**Films with (11-20) faces that contain ruthenium: mean nearest-neighbour distance and work function**

The table lists the mean nearest-neighbour distance and work function of 10 films with (11-20) faces that contain ruthenium, calculated with PBEsol in VASP 6.6.1.

```
crystal           crystal structure                    film  mean nearest-neighbour distance (Å)  work function (eV)
Al6CoNiRu(11-20)               P3m1                   8.1 Å                               2.3983                 4.5
PtRu(11-20)                 WC type                   9.6 Å                               2.5928                 5.0
ZrRuN2(11-20)                  R-3m                   8.2 Å                               2.1146                 4.0
Ru2N(11-20)                    R-3m                   4.1 Å                               1.8516                 5.2
NiRu(11-20)                    R-3m                   6.5 Å                               2.4543                 4.7
Al4CoRu(11-20)                 R-3m                   4.0 Å                               2.3448                 4.3
IrRu(11-20)                 WC type                   6.8 Å                               2.5783                 4.7
NiPtRu2(11-20)                 P3m1                   8.1 Å                               2.4906                 4.8
Ni3Cu2Ru(11-20)                   –  7 Å, Ru at the surface                               2.4416                 4.6
TaRu(11-20)                    R-3m                   8.7 Å                               2.6315                 4.1
```

Among the listed crystals, the work function of Ru2N(11-20) is largest and that of ZrRuN2(11-20) is smallest, with 5.2 eV and 4.0 eV respectively. No clear relation between the mean nearest-neighbour distance and the work function is seen in this table.